Here we look at 16 crystals of the CsCl type. For each one, the lattice parameter a and density were calculated with PBE, using VASP 6.6.1.

| crystal | a (Å) | density (g/cm³) |
|---|---|---|
| InTe | 3.887 | 6.9 |
| IrP | 3.021 | 13.4 |
| KI | 4.345 | 3.4 |
| NaI | 4.064 | 3.7 |
| KBr | 4.043 | 3.0 |
| NbTe | 3.428 | 9.1 |
| KCl | 3.839 | 2.2 |
| LuSc | 3.781 | 6.8 |
| RbTl | 4.491 | 5.3 |
| TlW | 3.365 | 16.9 |
| ZnAu | 3.191 | 13.5 |
| CuI | 3.653 | 6.5 |
| AsI | 3.721 | 6.5 |
| ScPt | 3.305 | 11.0 |
| LiRu | 2.899 | 7.4 |
| GaAs | 3.372 | 6.3 |

The lattice parameter a ranges from 2.899 Å for LiRu up to 4.491 Å for RbTl. As a rule, crystals with a larger lattice parameter a have a lower density, though there are exceptions. Not every pair follows this. The density of InTe (6.9 g/cm³) is higher than that of GaAs (6.3 g/cm³), even though InTe has a larger lattice parameter a, 3.887 Å against 3.372 Å. Averaged over the 3 crystals that contain potassium, the lattice parameter a is 4.076 Å, compared with 3.552 Å for the remaining crystals. For KCl 3.839 Å, KBr 4.043 Å, KI 4.345 Å, where a single element moves down its group, the lattice parameter a rises steadily from one crystal to the next.